For 7 films that contain potassium, the ionisation energy, surface energy and band gap were calculated with r2SCAN using VASP, and the results are given below.

```
crystal,crystal structure,film,ionisation energy (eV),surface energy (J/m²),band gap (eV)
K2SiF6(110),Fm-3m,11.4 Å,8.8,0.230,8.0
K2NaAlF6(110),Fm-3m,5.7 Å,7.7,0.588,6.3
KClO3(010),P2_1/m,8.4 Å,6.9,0.239,5.7
KSeCN(010),Pbcm,6.7 Å,6.0,0.183,4.4
KYS2(11-20),R-3m,6.1 Å,4.5,0.853,2.2
KSn2AsBr2(11-20),P-6m2,8.3 Å,4.3,0.221,0.8
K2S(111),antifluorite,8.6 Å,3.3,0.204,2.5
```

- K2SiF6(110) had the largest band gap in the table (8.0 eV), and KSn2AsBr2(11-20) had the smallest band gap (0.8 eV).
- Crystals with a larger band gap mostly had a higher ionisation energy as well.
- K2S(111) was an exception when compared with KYS2(11-20). Its band gap was larger, 2.5 eV against 2.2 eV, and yet its ionisation energy was lower, 3.3 eV against 4.5 eV.